Work function, surface energy and mean nearest-neighbour distance of films with (110) faces

The work function, surface energy and mean nearest-neighbour distance given here for 16 films with (110) faces came from r2SCAN calculations run in the unnamed code.

| crystal | crystal structure | film | work function (eV) | surface energy (J/m²) | mean nearest-neighbour distance (Å) |
|---|---|---|---|---|---|
| TiTaSi4(110) | F222 | 6.2 Å | 4.221 | 2.581 | 2.4384 |
| TiRu2Si(110) | Heusler | 14.7 Å | 4.329 | 2.697 | 2.5449 |
| Ca(110) | fcc | 11.7 Å | 2.855 | 0.586 | 3.8760 |
| Pt5Rh(110) | P4/mmm | 7.8 Å | 5.582 | 2.142 | 2.7029 |
| MnRhSb(110) | half-Heusler | 6.4 Å | 4.388 | 1.244 | 2.5804 |
| MoSiGe(110) | I4mm | 6.9 Å | 4.194 | 2.040 | 2.5645 |
| SrCu2N2(110) | P2/m | 7.5 Å | 3.398 | 0.339 | 1.9905 |
| NiW(110) | P4/mmm | 7.5 Å | 4.405 | 2.939 | 2.5238 |
| Nb2Au3(110) | I4/mmm | 4.1 Å | 4.400 | 1.680 | 2.7689 |
| LaPt2Si2(110) | P4/nmm | 4.3 Å | 3.887 | 1.360 | 2.5224 |
| ThGa4Co(110) | Cmcm | 11.9 Å | 3.686 | 1.389 | 2.5361 |
| ZrOs(110) | CsCl type | 13.9 Å | 4.318 | 2.543 | 2.7703 |
| ZrHfN2(110) | P4/mmm | 6.8 Å | 2.111 | 1.589 | 2.2139 |
| Sc2PtIr(110) | P4/mmm | 4.5 Å | 3.684 | 1.524 | 2.6570 |
| TiFe2Si(110) | Heusler | 8.0 Å | 4.362 | 3.020 | 2.3945 |
| Al4GaCo5(110) | P4/mmm | 4.0 Å | 4.560 | 2.127 | 2.4618 |

The largest mean nearest-neighbour distance in the table belonged to Ca(110) (3.8760 Å), the smallest to SrCu2N2(110) (1.9905 Å). The mean nearest-neighbour distance and the work function showed no clear relation in this table.